### Crystals of two elements: degree of spin polarisation near the Fermi level and maximum atomic spin moment

For 13 crystals of two elements, the table reports the degree of spin polarisation near the Fermi level and maximum atomic spin moment, computed at the r2SCAN level in the unnamed plane-wave code. The crystal structures were relaxed beforehand with PBEsol.

| crystal | structure | degree of spin polarisation (%) | max. spin moment of an atom (μB) |
|---|---|---|---|
| ThNi5 | P6/mmm | 51.4 | 0.40 |
| VO2 | P4_2/mnm | 100.0 | 0.88 |
| CoCu2 | I4/mmm | 59.0 | 1.89 |
| Fe4Pt | I4/mmm | 62.6 | 3.08 |
| FeCo2 | Cmcm | 72.4 | 2.81 |
| FeCo | CsCl type | 28.2 | 3.05 |
| Mn2Fe3 | Fmmm | 56.8 | 2.48 |
| Fe3Sn | P6_3/mmc | 27.6 | 2.64 |
| FePd | C2/m | 59.5 | 3.14 |
| CoCu | CsCl type | 63.6 | 1.83 |
| La2Co3 | Cmce | 27.6 | 1.25 |
| CoW | WC type | 19.7 | 1.06 |
| MnBe3 | Cu3Au type | 13.3 | 1.48 |

In this table, the maximum atomic spin moment and the degree of spin polarisation near the Fermi level show no clear relation. Averaged over the 6 crystals that contain iron, the maximum atomic spin moment is 2.87 μB, while the remaining crystals average 1.26 μB.